Density of states near the Fermi level and substitution energy of point defects in crystals that contain germanium

The numbers below are calculated, not measured. They give density of states near the Fermi level and substitution energy for 10 point defects in crystals that contain germanium, from PBE runs in VASP.

```
crystal     crystal structure                      defect  DOS within 0.4 eV of the Fermi level (states/eV per atom)  substitution energy (eV)
WMoSi3Ge                 P4mm  Ga-doped, cell of 24 atoms                                                      0.197                      -0.1
Si4Ge5Sn2C                 Cm  In-doped, cell of 24 atoms                                                      0.153                       0.1
Si6GeC5                    Cm   N-doped, cell of 24 atoms                                                      0.123                       0.1
W3MoSi7Ge                Amm2  Hf-doped, cell of 24 atoms                                                      0.218                       0.2
Pd4Si3Ge                   R3  Sn-doped, cell of 32 atoms                                                      0.376                       0.3
SiGe3Sn2                 P3m1  Sb-doped, cell of 24 atoms                                                      0.157                       0.4
Pt3SiGe                  Cmcm  Sb-doped, cell of 30 atoms                                                      0.332                       0.6
LaAl2Ge2                P-3m1  Ba-doped, cell of 30 atoms                                                      0.342                       0.6
CaBe2Ge2               P4/nmm  In-doped, cell of 30 atoms                                                      0.162                       0.7
Ca2ZnGe3H2                 Pm  Li-doped, cell of 32 atoms                                                      0.113                       1.5
```

Sorting by substitution energy doesn't put the densities of states near the Fermi level in any clear order. The highest density of states near the Fermi level in the table belongs to Sn-doped Pd4Si3Ge (0.376 states/eV per atom). The lowest belongs to Li-doped Ca2ZnGe3H2 (0.113 states/eV per atom). All defects here are neutral, and the energies refer to exchange of atoms with the pure elements.